**Films that contain oxygen and their calculated mean nearest-neighbour distance and surface energy**

The following table holds 7 films that contain oxygen. For each of them the mean nearest-neighbour distance and surface energy were calculated with rigid-ion Morse, and the program used was LAMMPS.

| crystal | crystal structure | film | mean nearest-neighbour distance (Å) | surface energy (J/m²) |
|---|---|---|---|---|
| Ba2SnO4(001) | I4/mmm | 13.3 Å | 2.27 | 0.62 |
| CaO(001) | rock salt | 9.6 Å | 2.39 | 0.81 |
| Mg3Zn2O5(110) | I4/mmm | 8.5 Å | 2.09 | 1.06 |
| SiGeO4(010) | P2_12_12 | 7.0 Å | 1.69 | 2.00 |
| MgNiO2(11-20) | R-3m | 9.0 Å | 2.05 | 2.04 |
| ZrTiO4(100) | P-42_1m | 9.5 Å | 1.92 | 2.12 |
| SiO2(0001) | P3_221 | 9.2 Å | 1.55 | 2.58 |

Of all the crystals in the table, CaO(001) has the largest mean nearest-neighbour distance, 2.39 Å, and SiO2(0001) the smallest, 1.55 Å. As a rule of thumb, a larger mean nearest-neighbour distance goes with a lower surface energy in this table, with some exceptions. CaO(001) and Ba2SnO4(001) go against the tendency. Although the mean nearest-neighbour distance of CaO(001) is larger (2.39 Å versus 2.27 Å), its surface energy is higher than that of Ba2SnO4(001) (0.81 J/m² versus 0.62 J/m²).